We ran MACE-MPA-0 calculations in MACE 0.3.16 on 11 crystals of space group R3m, and what you see in the table are the resulting elastic constant C11, mean nearest-neighbour distance and elastic constant C44.

```
crystal     C11 (GPa)  mean nearest-neighbour distance (Å)  C44 (GPa)
Sc2GaIn2N5     323.89                                2.255      83.64
HfVWC2         418.12                                2.139      81.58
TaCo3CuW       356.26                                2.493      73.23
ZrMoSiN        194.01                                2.289      45.85
FeCoNi2        328.26                                2.423      40.01
AlFe3N4        224.28                                1.845      35.62
Si5Sn3         106.79                                2.460      23.01
MgCu4O5        175.77                                1.962      13.65
CaZnO2         130.28                                2.065      12.30
GdAgS2          74.10                                2.581       6.33
Co3Ag3Sn2      129.47                                2.623       0.59
```

For elastic constant C44, the two ends are Sc2GaIn2N5 at 83.64 GPa and Co3Ag3Sn2 at 0.59 GPa. There's a tendency here. Where the elastic constant C11 is higher, the elastic constant C44 is usually higher as well.

Against the trend, TaCo3CuW has a higher elastic constant C11 than Sc2GaIn2N5, 356.26 GPa against 323.89 GPa, and an elastic constant C44 that is lower, 73.23 GPa against 83.64 GPa. Another case of the same kind is CaZnO2 next to Si5Sn3. Here CaZnO2 sits at 130.28 GPa in elastic constant C11 and Si5Sn3 at 106.79 GPa, so CaZnO2 is the one whose elastic constant C11 is higher. Even so, CaZnO2 has an elastic constant C44 of 12.30 GPa, which is lower than the 23.01 GPa of Si5Sn3. Compare Sc2GaIn2N5 and FeCoNi2. Their elastic constant C11 is nearly the same, 323.89 GPa and 328.26 GPa, but their elastic constant C44 differs clearly, 83.64 GPa against 40.01 GPa.